Density of states near the Fermi level and maximum atomic spin moment of point defects in crystals that contain oxygen

This entry holds the density of states near the Fermi level and maximum atomic spin moment of 6 point defects in crystals that contain oxygen, as calculated with LDA in VASP 6.6.1. All structures had first been relaxed using PBEsol.

```
crystal      crystal structure                      defect  DOS within 0.4 eV of the Fermi level (states/eV per atom)  max. spin moment of an atom (μB)
Mg6ZnCrO8               P4/mmm   N-doped, cell of 32 atoms                                                      0.047                              3.17
KLaTaFeO6                 P4mm                     16.7% N                                                      0.322                              2.62
Ba3SrCo4O12                 Pm                      25% Fe                                                      0.398                              1.88
ScMnAsO                 P4/nmm  Hf-doped, cell of 32 atoms                                                      0.413                              1.57
TaVO4                     Cmmm                      25% Cl                                                      0.539                              2.09
LiOsO3                    R-3c  Ni-doped, cell of 40 atoms                                                      0.646                              0.00
```

N-doped Mg6ZnCrO8 has the largest maximum atomic spin moment here, at 3.17 μB, and Ni-doped LiOsO3 the smallest, at 0.00 μB. There is a tendency for the density of states near the Fermi level to go down as the maximum atomic spin moment goes up, with some exceptions. TaVO4 with 25% Cl and Ba3SrCo4O12 with 25% Fe go against this tendency. TaVO4 with 25% Cl has the larger maximum atomic spin moment (2.09 μB against 1.88 μB), yet its density of states near the Fermi level is higher (0.539 states/eV per atom against 0.398 states/eV per atom).